This table contains 9 crystals that contain titanium. Their elastic constant C13, density and band gap were not taken from experiment but calculated with optB88-vdW in CP2K 2026.2.

| crystal | C13 (GPa) | density (g/cm³) | band gap (eV) |
|---|---|---|---|
| TiTaC2 (P4/mmm) | 125.4 | 9.80 | 0.0 |
| HfTiCN (P4/mmm) | 113.7 | 9.56 | 0.0 |
| HfTiC2 (P4/mmm) | 104.9 | 9.07 | 0.0 |
| Ba2TiO4 (I4/mmm) | 61.8 | 5.82 | 1.8 |
| TiSe2 (CdI2 type) | 14.6 | 5.07 | 0.0 |
| Ti3Se5S (P3m1) | 14.4 | 4.79 | 0.0 |
| HfTiS4 (P-3m1) | 11.6 | 4.71 | 0.3 |
| BaTiS3 (P3m1) | 46.1 | 3.87 | 0.7 |
| ZrTiS4 (P-3m1) | 11.8 | 3.50 | 0.3 |

A tendency is seen for the density to be higher where the elastic constant C13 is higher. An exception to this tendency is BaTiS3: its elastic constant C13 is higher than that of Ti3Se5S (46.1 GPa against 14.4 GPa), yet its density is lower (3.87 g/cm³ against 4.79 g/cm³). The average elastic constant C13 differs between the 3 crystals that contain carbon (114.7 GPa) and the rest of the table (26.7 GPa).